Below are the defect formation energy and outward shift of the neighbours of 13 nitrogen vacancies in crystals that contain nitrogen. All values were calculated with SevenNet-l3i5, using SevenNet 0.13.0.

| crystal | crystal structure | defect | defect formation energy (eV) | mean outward shift of neighbours (Å) |
|---|---|---|---|---|
| AlGa3PN3 | P3m1 | N vacancy (site 3 of 3), cell of 31 atoms | 2.852 | −0.16 |
| AlIn5N6 | P3m1 | N vacancy (site 5 of 6), cell of 35 atoms | 1.696 | −0.12 |
| Si5Ge7N16 | P1 | N vacancy (site 14 of 16), cell of 27 atoms | 2.801 | −0.12 |
| W2Mo3N5 | P-6m2 | N vacancy (next to 6 Mo), cell of 39 atoms | 1.516 | −0.06 |
| CrWMo2N4 | P-3m1 | N vacancy (next to 3 Cr and 3 Mo), cell of 31 atoms | 1.849 | −0.04 |
| ZnSiN2 | P3m1 | N vacancy (next to 1 Si), −0.75% biaxial strain in the (0001) plane, cell of 35 atoms | 1.061 | −0.03 |
| ZrTiN2 | Amm2 | N vacancy (site 2 of 6), cell of 23 atoms | 2.916 | 0.02 |
| HfTi2N3 | I4/mmm | N vacancy (next to 1 Hf and 5 Ti), cell of 29 atoms | 2.858 | 0.03 |
| HfBrN | – | N vacancy, sheet, cell of 23 atoms | 4.354 | 0.04 |
| Sc3ZrN4 | Pm-3m | N vacancy (next to 4 Sc and 2 Zr), cell of 31 atoms | 4.096 | 0.07 |
| TiVCN | R3m | N vacancy, cell of 27 atoms | 1.250 | 0.09 |
| In2CN | R-3m | N vacancy, cell of 27 atoms | −1.873 | 0.14 |
| Sc3Al3GaIn4BN12 | P3 | N vacancy (site 1 of 8), cell of 23 atoms | 3.221 | 0.46 |

- Between the outward shift of the neighbours and the defect formation energy there is no clear relation in this data.
- Of the crystals in the table, 3 contain indium. Their mean outward shift of the neighbours is 0.16 Å, against −0.02 Å for the remaining ones.
- The largest outward shift of the neighbours belongs to the N vacancy in Sc3Al3GaIn4BN12 (0.46 Å), the smallest outward shift of the neighbours to the N vacancy in AlGa3PN3 (−0.16 Å).

The defects considered carry no charge, and the reference for exchanged atoms is the pure elements.